**Tantalum-doped crystals that contain oxygen: distance to the site's neighbours and density of states near the Fermi level**

The table lists distance to the site's neighbours and density of states near the Fermi level for 13 tantalum-doped crystals that contain oxygen. All values were calculated with PBEsol in VASP 6.6.1.

| crystal | crystal structure | defect | mean distance to neighbours (Å) | DOS within 0.4 eV of the Fermi level (states/eV per atom) |
|---|---|---|---|---|
| ReMoO6 | P4mm | Ta-doped, cell of 32 atoms | 1.9626 | 0.153 |
| TiVO4 | P-42_1m | Ta-doped, cell of 24 atoms | 1.9764 | 0.350 |
| VO2 | P4_2/mnm | Ta-doped, +1.6% biaxial strain in the (001) plane, cell of 24 atoms | 1.9837 | 0.470 |
| KSrNbPO6 | F-43m | Ta-doped, cell of 40 atoms | 2.0183 | 0.370 |
| IrO2 | P4_2/mnm | Ta-doped, cell of 24 atoms | 1.9803 | 0.405 |
| Re3MoO12 | Pmmm | Ta-doped, cell of 32 atoms | 1.9521 | 0.168 |
| ReO3 | P6_322 | Ta-doped, +1.5% biaxial strain in the (0001) plane, cell of 24 atoms | 1.9703 | 0.260 |
| Hf2CO | R-3m | Ta-doped, cell of 28 atoms | 2.2718 | 0.281 |
| HfWO4 | Cmmm | Ta-doped, cell of 24 atoms | 2.0250 | 0.515 |
| Ti3WO8 | Cmmm | Ta-doped, cell of 24 atoms | 2.0001 | 0.495 |
| Ba2TiNbO6 | P4/mmm | Ta-doped, cell of 40 atoms | 2.0100 | 0.219 |
| ReW2O9 | Cmmm | Ta-doped, cell of 24 atoms | 1.9607 | 0.078 |
| OsO2 | P4_2/mnm | Ta-doped, cell of 24 atoms | 2.0243 | 0.541 |

At 0.541 states/eV per atom, the density of states near the Fermi level of Ta-doped OsO2 is the highest in the table. The lowest is that of Ta-doped ReW2O9, at 0.078 states/eV per atom. Where the distance to the site's neighbours is larger, the density of states near the Fermi level is usually higher as well. Compare Ta-doped Hf2CO (distance to the site's neighbours 2.2718 Å, density of states near the Fermi level 0.281 states/eV per atom) with Ta-doped Ti3WO8 (distance to the site's neighbours 2.0001 Å, density of states near the Fermi level 0.495 states/eV per atom). Ta-doped Hf2CO has the larger distance to the site's neighbours, yet the lower density of states near the Fermi level. A further exception is found for Ta-doped Ba2TiNbO6 and Ta-doped TiVO4: Ta-doped Ba2TiNbO6 has the larger distance to the site's neighbours (2.0100 Å against 1.9764 Å), yet its density of states near the Fermi level is lower than that of Ta-doped TiVO4 (0.219 states/eV per atom against 0.350 states/eV per atom). The distance to the site's neighbours of Ta-doped Ti3WO8 (2.0001 Å) is close to that of Ta-doped Ba2TiNbO6 (2.0100 Å). Their density of states near the Fermi level, however, is 0.495 states/eV per atom and 0.219 states/eV per atom respectively. The 4 crystals that contain rhenium have a mean density of states near the Fermi level of 0.165 states/eV per atom, the others a mean of 0.405 states/eV per atom.